This table covers 10 films that contain tin. For each crystal it gives the band gap, electron affinity and ionisation energy. The values come from calculations with r2SCAN, run in VASP. The crystal structures had been relaxed beforehand with a different method, PBEsol.

```
crystal           crystal structure             film  band gap (eV)  electron affinity (eV)  ionisation energy (eV)
SiGe4Sn(11-20)                 P3m1  4.1 Å, H-capped           2.14                    2.97                   5.102
Si3Ge2Sn(11-20)                P3m1  6.0 Å, H-capped           1.71                    3.16                   4.865
MgSnCS(11-20)                   R3m            5.7 Å           0.26                    3.30                   3.560
Sn2SeS(11-20)                  R-3m            4.1 Å           1.50                    3.56                   5.063
Si2Sn(010)                     Imm2  6.1 Å, H-capped           1.30                    3.66                   4.960
GeSnTe2(110)                 P4/mmm           12.2 Å           0.33                    3.81                   4.139
MoSnO4(110)                  I4_1md            4.7 Å           3.03                    3.85                   6.882
GeSn2Te2S(11-20)               P3m1            6.3 Å           0.45                    4.11                   4.561
SiSnC2(11-20)                   R3m           10.0 Å           0.60                    4.55                   5.145
Cs2SnI6(111)                  Fm-3m            6.7 Å           0.88                    5.05                   5.938
```

As a rule, a larger band gap goes with a higher ionisation energy in this table. Si3Ge2Sn(11-20) and SiSnC2(11-20) form an exception. Si3Ge2Sn(11-20) has the larger band gap of the two, with 1.71 eV against 0.60 eV. Its ionisation energy, however, is lower, with 4.865 eV against 5.145 eV. Among these crystals, the band gap is largest for MoSnO4(110) (3.03 eV). It is smallest for MgSnCS(11-20) (0.26 eV).